**Crystals that contain oxygen: Debye temperature and Young's modulus**

Below are the Debye temperature and Young's modulus of 11 crystals that contain oxygen, each calculated with MACE-MPA-0 using MACE.

```
crystal	structure	elastic Debye temperature (K)	Young's modulus (GPa)
SrSc2B2O7	R32	360.8	53
CsLiTaNbO6	R3m	284.4	69
Gd2O3	P-3m1	280.6	95
ZnAlGa3CdO8	R3m	498.6	171
TaVO4	Pmn2_1	448.1	171
LaLuTaAsO8	Cm	446.7	193
Si3GeN4O2	P1	704.1	193
Ba2HfNbO6	Fm-3m	448.8	204
YAl2GaO6	R3	615.5	209
VO2	rutile	670.5	225
ReMo2O9	P-3m1	615.4	263
```

On the whole, the Young's modulus follows the Debye temperature: a higher Debye temperature mostly comes with a higher Young's modulus. Si3GeN4O2 and ReMo2O9 do not fit the tendency. With 704.1 K against 615.4 K, Si3GeN4O2 has the higher Debye temperature, while its Young's modulus of 193 GPa is lower than the 263 GPa of ReMo2O9. Of all entries, ReMo2O9 shows the highest Young's modulus, 263 GPa. At the other end is SrSc2B2O7, with 53 GPa.